In this exercise we look at 9 point defects in crystals that contain magnesium. For each one, the density of states near the Fermi level, change in volume per atom, distance to the site's neighbours and substitution energy were calculated with r2SCAN, using VASP 6.6.1.

| crystal | crystal structure | defect | DOS within 0.4 eV of the Fermi level (states/eV per atom) | change in volume (%) | mean distance to neighbours (Å) | substitution energy (eV) |
|---|---|---|---|---|---|---|
| BaMg2Tl | Heusler | Zn-doped, cell of 32 atoms | 0.375 | -1.03 | 3.21 | 0.6 |
| MgZn2 | cubic Laves | Sc-doped, cell of 24 atoms | 0.290 | 0.65 | 3.04 | -0.9 |
| Mg | fcc | Ga-doped, cell of 27 atoms | 0.407 | -1.44 | 3.11 | -0.3 |
| Mg4PbAs2P2 | P4/mmm | Ge-doped, cell of 36 atoms | 0.422 | 0.16 | 3.19 | 0.2 |
| LiMgSb | half-Heusler | Si-doped, cell of 24 atoms | 0.245 | -2.19 | 2.70 | 2.0 |
| Sr5Mg | R32 | Zr-doped, cell of 24 atoms | 1.266 | -4.03 | 3.80 | 2.3 |
| MgCu4Sn | F-43m | Ga-doped, cell of 24 atoms | 0.176 | -0.19 | 2.93 | 1.0 |
| MgSnSb2 | R3m | B-doped, cell of 28 atoms | 0.247 | -4.37 | 2.37 | 2.2 |
| MgCr5Se8 | F-43m | Cl-doped, cell of 28 atoms | 0.253 | 0.47 | 2.58 | -0.5 |

As a rule, distance to the site's neighbours and density of states near the Fermi level move together in this table. A larger distance to the site's neighbours tends to come with a higher density of states near the Fermi level, though not in every case. Compare Ga-doped MgCu4Sn and B-doped MgSnSb2. Ga-doped MgCu4Sn has the larger distance to the site's neighbours, 2.93 Å against 2.37 Å. But its density of states near the Fermi level, 0.176 states/eV per atom, is lower than the 0.247 states/eV per atom of B-doped MgSnSb2. Of all the crystals listed, Zr-doped Sr5Mg has the highest density of states near the Fermi level, 1.266 states/eV per atom, while Ga-doped MgCu4Sn has the lowest, 0.176 states/eV per atom. All defects here are neutral. Their energies refer to atoms exchanged with the pure elements.